## Crystals of three elements: formation energy and elastic constant C13

The formation energy and elastic constant C13 shown here were calculated for 7 crystals of three elements with MACE at the MACE-MPA-0 level.

```
crystal           formation energy (eV/atom)  C13 (GPa)
AlNi6Sn2 (P-62m)                       -0.19     115.55
TiNb3Co8 (P-4m2)                       -0.19     178.10
Hf4CN (I-4m2)                          -0.97     114.52
LiAgO (P4/mmm)                         -1.03      23.98
ZrNbN2 (P4/mmm)                        -1.34     171.89
Ba3GaO5 (I4/mcm)                       -2.41      46.93
ZrSiO4 (P-42_1m)                       -2.98     126.01
```

The table shows no clear relation between formation energy and elastic constant C13. The 3 crystals that contain oxygen have a mean elastic constant C13 of 65.64 GPa, the others one of 145.01 GPa. TiNb3Co8 and LiAgO mark the two ends of the range in elastic constant C13, with 178.10 GPa and 23.98 GPa.